# Crystals that contain selenium: mean nearest-neighbour distance, formation energy and density from calculation

We calculated the mean nearest-neighbour distance, formation energy and density of 16 crystals that contain selenium using PET-MAD-S 1.6 as implemented in UPET. The table below collects the values. No calculation was needed for the mean atomic mass, which followed from each formula.

```
crystal        structure  mean nearest-neighbour distance (Å)  formation energy (eV/atom)  mean atomic mass (u)  density (g/cm³)
GeSb2Te3Se          Imm2                               2.7747                     -0.0270                111.13              5.9
SnAs2Se4           I-4m2                               2.6833                     -0.0303                 83.49              5.7
PtSe           NiAs type                               2.6749                     -0.0313                137.03             12.1
Hg6Te5Se           P-3m1                               3.0117                     -0.0653                160.04              9.6
AgAsSe2             R-3m                               2.7588                     -0.0844                 85.18              6.6
Pd4Se            P-42_1c                               2.4784                     -0.1721                100.93             10.5
NaSbTeSe             R3m                               2.9878                     -0.6302                 87.83              5.0
Zn4Te3Se             R3m                               2.5719                     -0.6445                 90.41              5.5
Cd2TeSe             P3m1                               2.7076                     -0.6520                107.85              5.6
MgCdHg2Se4          Pmm2                               2.6239                     -0.6792                106.72              6.2
Al6Se7            P2_1/m                               2.5206                     -0.7409                 54.98              4.3
MgHgSe2            P-6m2                               2.6208                     -0.7490                 95.71              5.9
AlCuSeS             Pmm2                               2.3102                     -0.8589                 50.39              4.2
Mg4Se3S             P3m1                               2.5254                     -1.5195                 45.77              3.0
Mg3SeS2             P3m1                               2.4749                     -1.6000                 36.00              2.5
Ba4Y2ScInSe10         Cm                               2.8288                     -2.0958                 93.15              5.2
```

The density and the formation energy tended to go up together in this table. The tendency did not hold for MgHgSe2 and NaSbTeSe. Although MgHgSe2 had the higher density, 5.9 g/cm³ against 5.0 g/cm³, its formation energy was lower (-0.7490 eV/atom against -0.6302 eV/atom). Averaged over the 3 crystals that contain sulfur, the formation energy came to -1.3261 eV/atom. For the others it was -0.5078 eV/atom.

Whether every one of these crystals could be made was not something the calculations could answer. Some were known only on paper.